Computed Fermi velocity and lattice parameter c of crystals of space group I4/mmm that contain molybdenum

We calculated Fermi velocity and lattice parameter c for 8 crystals of space group I4/mmm that contain molybdenum. The method was PBE and the program was SIESTA. The results are collected in the table below.

| crystal | mean Fermi velocity (×10⁵ m/s) | c (Å) |
|---|---|---|
| TiMo2 | 4.7 | 9.6316 |
| Al2Mo | 3.0 | 8.8475 |
| TaMo2 | 7.8 | 9.6760 |
| Al3Mo | 3.0 | 8.4014 |
| Ta2Mo | 4.9 | 9.8694 |
| Ru2Mo | 4.2 | 11.7173 |
| WMo2 | 7.0 | 9.5236 |
| Re3Mo | 6.8 | 7.8647 |

Put the Fermi velocity column next to the lattice parameter c column and no pattern appears. In this set there is no clear link between them.